## Calculated electron affinity, ionisation energy and minimum direct gap for films with (11-20) faces

Calculated values of the electron affinity, ionisation energy and minimum direct gap are reported for 11 films with (11-20) faces. All calculations were performed with SIESTA at the RPBE level. The crystal structures were not relaxed in these calculations but taken from a prior relaxation with PBEsol.

| crystal | crystal structure | film | electron affinity (eV) | ionisation energy (eV) | minimum direct gap (eV) |
|---|---|---|---|---|---|
| MgScGaO4(11-20) | R3m | 6.6 Å | 2.17 | 5.6 | 3.45 |
| MgZn3S4(11-20) | P3m1 | 5.7 Å | 2.72 | 6.1 | 3.41 |
| NaScO2(11-20) | R-3m | 9.4 Å | 0.69 | 4.1 | 3.40 |
| AlGaO3(11-20) | R3c | 7.3 Å | 4.51 | 6.9 | 2.35 |
| ZnSiN2(11-20) | R-3m | 8.5 Å | 3.25 | 4.9 | 1.64 |
| Al5AsP2N2(11-20) | R3m | 7.1 Å | 3.64 | 5.0 | 1.52 |
| AlInSbP(11-20) | R3m | 8.4 Å | 3.73 | 4.7 | 1.14 |
| ZnHg4Se5(11-20) | R3m | 8.5 Å | 4.05 | 5.2 | 1.13 |
| In4AsP2N(11-20) | R3m | 8.1 Å | 4.10 | 5.0 | 0.93 |
| MgGeN2(11-20) | P3m1 | 8.0 Å | 3.69 | 4.5 | 0.84 |
| GaInN2(11-20) | P3m1 | 5.0 Å | 4.21 | 4.9 | 0.74 |

Among the crystals listed, MgScGaO4(11-20) exhibits the largest minimum direct gap, at 3.45 eV, while GaInN2(11-20) exhibits the smallest, at 0.74 eV. In most cases, the electron affinity is smaller where the minimum direct gap is larger. An exception is provided by AlGaO3(11-20) and MgGeN2(11-20): AlGaO3(11-20) has the larger minimum direct gap (2.35 eV against 0.84 eV), yet its electron affinity is larger (4.51 eV against 3.69 eV). Averaged over the 3 crystals that contain oxygen, the minimum direct gap amounts to 3.07 eV. The average over the rest of the table is 1.42 eV. MgZn3S4(11-20) and NaScO2(11-20) have nearly the same minimum direct gap (3.41 eV and 3.40 eV) but clearly different electron affinities (2.72 eV and 0.69 eV).